This table holds calculated values, not measured ones: the minimum direct gap and lattice parameter a of 9 crystals of space group P6_3mc that contain tellurium, obtained with rVV10 in the unnamed plane-wave code. I did not calculate the mean atomic mass. It comes directly from the chemical formula.

```
crystal  mean atomic mass (u)  minimum direct gap (eV)   a (Å)
BiTeBr                  138.8                      0.9  4.3584
CdPbTe2                 143.7                      0.9  4.5546
MoTe2                   117.0                      0.9  3.6054
ZnPbTe2                 131.9                      1.0  4.4002
BiTeCl                  124.0                      1.0  4.3305
BiTeI                   154.5                      1.1  4.4299
MoTeSe                  100.8                      1.1  3.4773
WTeSe                   130.1                      1.2  3.4724
BiTeF                   118.5                      1.2  4.2214
```

Crystals with a larger lattice parameter a mostly have a higher mean atomic mass as well. MoTe2 and WTeSe go against this: with 3.6054 Å against 3.4724 Å, MoTe2 has the larger lattice parameter a, while its mean atomic mass (117.0 u) is lower than that of WTeSe (130.1 u). Of all the crystals here, CdPbTe2 has the largest lattice parameter a (4.5546 Å), while WTeSe has the smallest (3.4724 Å). The series BiTeF 4.2214 Å, BiTeCl 4.3305 Å, BiTeBr 4.3584 Å, BiTeI 4.4299 Å differs in a single element, taken from successive rows of one group, and the lattice parameter a grows from each member to the next.